## Volume per atom and minimum direct gap of crystals of three elements from calculation

For 9 crystals of three elements, the volume per atom and minimum direct gap listed here were calculated with PBE, using VASP 6.6.1.

```
crystal  structure  volume per atom (Å³)  minimum direct gap (eV)
YAl3N4          Cm                 12.44                    2.943
NaAlO2      Pna2_1                 12.75                    3.857
Ce3HfO8     P4/mmm                 12.88                    1.858
La3TaO7       Cmmm                 15.58                    3.709
SnPb2O4   P4_2/mbc                 18.43                    2.148
RbIO3          R3m                 19.85                    2.842
ZrTi3O8       P3m1                 26.24                    3.381
CsSrCl3         P1                 37.52                    5.162
ZnTl2I4       P2_1                 43.28                    3.038
```

Here the volume per atom and the minimum direct gap appear to vary independently of each other. Despite almost equal volumes per atom, 12.75 Å³ for NaAlO2 and 12.88 Å³ for Ce3HfO8, the two differ clearly in minimum direct gap: 3.857 eV against 1.858 eV.